Table of Poisson's ratio, shear modulus, transverse speed of sound and minimum optical phonon frequency for crystals that contain niobium

For 10 crystals that contain niobium, the Poisson's ratio, shear modulus, transverse speed of sound and minimum optical phonon frequency were calculated with PBEsol using VASP 6.6.1 and are given below.

```
crystal      structure  Poisson's ratio  shear modulus (GPa)  transverse speed of sound (km/s)  min. optical phonon at Γ (cm⁻¹)
NbPtSi    half-Heusler            0.422                 31.7                              1.78                            215.3
TaNbC2           P-4m2            0.352                 75.1                              2.89                            127.8
TiNbCu2           Pmmm            0.350                 53.0                              2.59                            124.5
NbPdSi            Pnma            0.313                 91.7                              3.29                            108.0
TaNbRuW          F-43m            0.302                120.6                              2.87                            149.2
LiNbO3            C2/m            0.291                 39.7                              3.09                             64.0
Na2NbVO6         Fm-3m            0.287                 97.0                              4.79                           -318.3
NbInS2O2          P2_1            0.276                 37.8                              2.66                             66.6
NbMo2Si6          C222            0.195                160.0                              5.10                            176.8
TiNbAl6           C2/m            0.175                101.5                              5.02                            163.0
```

As a rule, crystals whose transverse speed of sound is higher have a lower Poisson's ratio. An exception is formed by NbPdSi and NbInS2O2: NbPdSi has the higher transverse speed of sound (3.29 km/s against 2.66 km/s), yet its Poisson's ratio is higher (0.313 against 0.276). With 0.422, the Poisson's ratio of NbPtSi is the highest in the table. That of TiNbAl6, 0.175, is the lowest. In the table, negative phonon frequencies denote imaginary frequencies, which indicate that the structure is not stable in this form. Calculations of this kind do not show whether all of these crystals can be made, and some of them exist only on paper.